### Calculated maximum atomic spin moments of crystals that contain vanadium

The maximum atomic spin moments of the 10 crystals that contain vanadium in the following table are calculated values, obtained with LDA as implemented in VASP. Each structure entered these calculations after a prior relaxation with r2SCAN. The mean atomic mass is fixed by the formula of each crystal and is therefore not a calculated quantity.

```
crystal   structure  mean atomic mass (u)  max. spin moment of an atom (μB)
Nb4VSe8    P6_3/mmc                    81                              1.68
VCuBr2F        P2/m                    59                              2.54
HfTi2VO8         Pm                    38                              0.94
NbVO4          P2_1                    35                              1.66
TiV3W8        P-4m2                   139                              0.34
TiVO4        Pmc2_1                    27                              0.96
TiV2RuO6         R3                    35                              1.65
VCuCl2F        P2/m                    41                              2.54
Hf3VN4        Pm-3m                    80                              1.33
NbVSe4       P2_1/c                    77                              1.41
```

Within this set, knowing the mean atomic mass of a crystal says little about its maximum atomic spin moment. The 4 crystals that contain titanium have a mean maximum atomic spin moment of 0.97 μB, while the remaining ones average 1.86 μB.

Whether every crystal listed here can be made is not something these calculations reveal, and some are known only as computed structures.